Calculated formation energy and mean nearest-neighbour distance of crystals that contain nickel

We calculated the formation energy and mean nearest-neighbour distance of 10 crystals that contain nickel at the PBE level with VASP 6.6.1. The values are listed in the table below.

| crystal | structure | formation energy (eV/atom) | mean nearest-neighbour distance (Å) |
|---|---|---|---|
| Ti3Co2NiSi3 | Amm2 | -0.7912 | 2.4145 |
| Cs2NiPd2Se4 | Fmmm | -0.7298 | 2.6952 |
| CoNiP | P-62m | -0.5011 | 2.2232 |
| Ni2IrSi6 | I4/mmm | -0.4204 | 2.3764 |
| Al4Ni3 | C2/m | -0.4080 | 2.4171 |
| InNi6As | P4/mmm | -0.1380 | 2.5295 |
| FeNi6Pt | Pmm2 | -0.0560 | 2.5113 |
| FeNi9PdPt | P4mm | -0.0458 | 2.5207 |
| NiAg3 | Cu3Au type | 0.1806 | 2.8308 |
| YFeNi4C8 | F-43m | 0.8162 | 1.8649 |

Across the table, the formation energy is highest for YFeNi4C8 (0.8162 eV/atom) and lowest for Ti3Co2NiSi3 (-0.7912 eV/atom). No clear relation between the formation energy and the mean nearest-neighbour distance is apparent in this table.